Here we turn to 11 crystals of space group Pmm2 that contain selenium. Their band gap and lattice parameter a, as listed in the table, come from calculations with r2SCAN performed in GPAW. Unlike the other columns, the mean atomic mass requires no calculation, since it is fixed by the formula.

| crystal | band gap (eV) | a (Å) | mean atomic mass (u) |
|---|---|---|---|
| Cd2Ge2Te2SeS | 0.00 | 5.4362 | 92.04 |
| Cd2Hg2Te2SeS | 0.19 | 4.4695 | 124.03 |
| HgPbSeS | 0.56 | 4.4028 | 129.71 |
| MgCd2HgSe4 | 0.97 | 4.3208 | 95.70 |
| SnPb3Se2S2 | 0.50 | 4.2647 | 120.30 |
| Zn2Cd2Te2SeS | 1.00 | 4.2203 | 90.23 |
| MgZn2HgSe4 | 1.23 | 4.1251 | 83.94 |
| TlCuSeS | 0.00 | 4.0878 | 94.74 |
| InCuSeS | 0.22 | 4.0143 | 72.35 |
| GaCuSeS | 0.50 | 3.7989 | 61.08 |
| AlCuSeS | 1.52 | 3.7769 | 50.39 |

- A larger lattice parameter a generally goes along with a higher mean atomic mass in this table.
- A comparison of Cd2Ge2Te2SeS with SnPb3Se2S2 runs the other way. With 5.4362 Å against 4.2647 Å, the lattice parameter a of Cd2Ge2Te2SeS is larger, while its mean atomic mass, 92.04 u against 120.30 u, is lower.
- The 3 crystals that contain tellurium have a mean lattice parameter a of 4.7087 Å, compared with 4.0989 Å for the rest.
- Within this set, Cd2Ge2Te2SeS shows the largest lattice parameter a and AlCuSeS the smallest.
- Along AlCuSeS 3.7769 Å, GaCuSeS 3.7989 Å, InCuSeS 4.0143 Å, TlCuSeS 4.0878 Å, where only one element changes as one goes down its group, the lattice parameter a grows from each member to the next.

These results do not settle whether every crystal in the list can be made, and some of them have been described only on paper.